Each row of the table below is one of 10 crystals that contain titanium. The columns give the volume per atom, elastic constant C12, shear modulus and elastic constant C11, which we calculated with PBEsol in VASP 6.6.1.

| crystal | volume per atom (Å³) | C12 (GPa) | shear modulus (GPa) | C11 (GPa) |
|---|---|---|---|---|
| TiWN2 (P-6m2) | 9.651 | 207.61 | 244.0 | 662 |
| Hf2TiN3 (P-3m1) | 10.695 | 146.55 | 179.0 | 511 |
| Ti2O3 (P-3m1) | 10.902 | 106.06 | 37.3 | 279 |
| SrCaTi2O6 (P4/mmm) | 11.596 | 104.92 | 112.2 | 354 |
| Sc2TiBiO6 (R3) | 12.306 | 144.98 | 57.5 | 262 |
| LiTiS2 (R-3m) | 15.313 | 36.06 | 48.4 | 159 |
| TiTaAlW (F-43m) | 15.980 | 170.04 | 58.4 | 229 |
| Ti4PdPt3Ge4 (P-43m) | 17.204 | 136.62 | 62.0 | 216 |
| Ti3Sn (Cu3Au type) | 17.347 | 119.43 | 36.4 | 132 |
| YTiSn (P4/nmm) | 23.258 | 84.74 | 37.3 | 111 |

Of all the crystals, YTiSn had the largest volume per atom (23.258 Å³), while TiWN2 had the smallest (9.651 Å³). When we sorted the crystals by volume per atom, the elastic constant C11 mostly went the other way: where the volume per atom was larger, the elastic constant C11 was usually lower. The trend breaks for SrCaTi2O6 and Ti2O3. Although the volume per atom of SrCaTi2O6 is larger (11.596 Å³, compared with 10.902 Å³ for Ti2O3), the elastic constant C11 of SrCaTi2O6 is higher (354 GPa, compared with 279 GPa). The volume per atom alone did not fix the elastic constant C11. For example, Hf2TiN3 (10.695 Å³) and Ti2O3 (10.902 Å³) were very close in volume per atom, but their elastic constant C11 values, 511 GPa and 279 GPa, were clearly apart.